What follows is a table of formation energies for 10 crystals of space group P6_3/mmc, computed with PBEsol in Quantum ESPRESSO. The mean atomic mass is not a result of the calculations. It follows directly from the formula.

```
crystal  mean atomic mass (u)  formation energy (eV/atom)
BaZrS3                   64.9                       -1.84
LaZnPt2                 148.6                       -0.90
V3AlC2                   34.0                       -0.60
ZrNi3                    66.8                       -0.48
YOs2                    156.5                       -0.28
CdAg3                   109.0                       -0.06
InAg2                   110.2                       -0.03
Co2W                    100.6                       -0.02
InCN2                    38.7                        0.14
Fe2Pd                    72.7                        0.17
```

The formation energy is highest for Fe2Pd (0.17 eV/atom) and lowest for BaZrS3 (-1.84 eV/atom). There is no clear pattern linking the mean atomic mass to the formation energy in these data.